**Exercise: maximum shift of a host atom, outward shift of the neighbours and defect formation energy for a set of point defects in crystals that contain arsenic**

In the table, 18 point defects in crystals that contain arsenic appear with their maximum shift of a host atom, outward shift of the neighbours and defect formation energy. Each value was calculated with MACE-MPA-0 in MACE.

```
crystal      crystal structure                                                                                       defect  max. shift of a host atom (Å)  mean outward shift of neighbours (Å)  defect formation energy (eV)
Al3As2P                  I-4m2                                            P-on-Al antisite (next to 4 As), cell of 30 atoms                          0.051                                   0.0                          2.09
GaAlAs2                  P-4m2                                                          As-on-Ga antisite, cell of 32 atoms                          0.056                                   0.1                          1.53
Ti2AlPt2As              Pmn2_1                      Al-on-Ti antisite (next to 2 Al, 3 As, 6 Pt and 4 Ti), cell of 24 atoms                          0.091                                   0.0                          1.62
TiWAs2                    Imm2                           W vacancy, +1% biaxial strain in the (010) plane, cell of 35 atoms                          0.106                                  −0.1                          0.31
Al4Ga4As5P3                 Pm                                            Al-on-As antisite (site 1 of 5), cell of 32 atoms                          0.116                                   0.1                          2.25
Al5As3P2                  Imm2                                            Al-on-As antisite (site 2 of 2), cell of 30 atoms                          0.118                                   0.1                          2.62
GaIn4As2P3                 R3m                                            Ga-on-In antisite (site 1 of 4), cell of 30 atoms                          0.134                                  −0.1                         −0.22
GaInAs2                  P-4m2                                                          In-on-Ga antisite, cell of 32 atoms                          0.134                                   0.1                          0.18
Al2Ga4As3P3               P3m1                                             P-on-Al antisite (next to 4 P), cell of 36 atoms                          0.140                                   0.0                          2.46
GaInBiAs                   R3m                                                          As-on-Bi antisite, cell of 28 atoms                          0.194                                  −0.2                         −0.47
Ga2SbAs                   P3m1                                  Sb-on-Ga antisite (next to 1 As and 3 Sb), cell of 36 atoms                          0.201                                   0.2                          1.22
Ga4As3P                   Amm2                                                  Ga vacancy (next to 4 As), cell of 31 atoms                          0.304                                  −0.3                          2.40
In4AsPO10                   P1                                                   O vacancy (site 5 of 10), cell of 31 atoms                          0.317                                  −0.3                          2.58
AlIn2As3                  Imm2                                                                 In vacancy, cell of 29 atoms                          0.348                                  −0.3                          2.17
Al2AsP                     R3m  Al vacancy (next to 1 As and 3 P), −1% biaxial strain in the (0001) plane, cell of 27 atoms                          0.366                                  −0.2                          3.69
GaAs                      R-3m                                                                 Ga vacancy, cell of 27 atoms                          0.488                                  −0.1                          1.22
Al3Sb2As                  Imm2                                                                 Sb vacancy, cell of 29 atoms                          0.725                                  −0.6                          2.82
Ga3InSb2As2                 Pm                                         As vacancy (next to 3 Ga and 1 In), cell of 31 atoms                          1.704                                  −0.4                          1.38
```

On the whole, the maximum shift of a host atom was smaller where the outward shift of the neighbours was larger. For the Sb-on-Ga antisite in Ga2SbAs compared with the W vacancy in TiWAs2, the tendency was reversed. The outward shift of the neighbours was 0.2 Å against −0.1 Å, while the maximum shift of a host atom was 0.201 Å against 0.106 Å, so the Sb-on-Ga antisite in Ga2SbAs had the larger outward shift of the neighbours and still the larger maximum shift of a host atom. Reading down the column, we found the largest maximum shift of a host atom for the As vacancy in Ga3InSb2As2 (1.704 Å) and the smallest maximum shift of a host atom for the P-on-Al antisite in Al3As2P (0.051 Å). We split the table into the 3 crystals that contain antimony and the others. The mean maximum shift of a host atom was 0.877 Å for the first group and 0.198 Å for the second.

The defects carried no charge. Their energies assumed that atoms were exchanged with the pure elements.